### Calculated volumes per atom for crystals that contain phosphorus

The 18 crystals that contain phosphorus in this table are compared by volumes per atom. The calculations used optB88-vdW and were run in VASP 6.6.1. The mean atomic mass is obtained from the formula alone and is not an outcome of the calculations.

```
crystal    structure  volume per atom (Å³)  mean atomic mass (u)
In2BP3          Imm2                  20.6                  55.6
Ga2PN          P-4m2                  15.9                  46.1
W4PI            P4mm                  18.7                 148.9
AlInAsP         Pmm2                  24.7                  61.9
Al2PN         P4/mmm                  12.7                  24.7
In4PN3         P-43m                  18.3                  66.5
AlAsPN          Pmm2                  16.1                  36.7
AlGaPN          Pmm2                  15.5                  35.4
TaP           I4_1md                  16.0                 106.0
YPO4        I4_1/amd                  12.0                  30.6
Li2NbPO6          R3                   9.6                  23.4
Nb4CoP        P4/mcc                  15.9                  76.9
Al2B2PN3       P-6m2                  15.4                  18.6
GaInAsP         Pmm2                  25.0                  72.6
Ga2InAs2P       P3m1                  24.6                  72.5
MoP          WC type                  14.7                  63.5
In2AsP         P-4m2                  27.9                  83.9
LiPN2          I-42d                   9.4                  16.5
```

There is a general tendency for the volume per atom to be larger where the mean atomic mass is higher. Compare TaP (mean atomic mass 106.0 u, volume per atom 16.0 Å³) with AlInAsP (mean atomic mass 61.9 u, volume per atom 24.7 Å³). The mean atomic mass is higher for TaP, but the volume per atom is smaller, contrary to the tendency.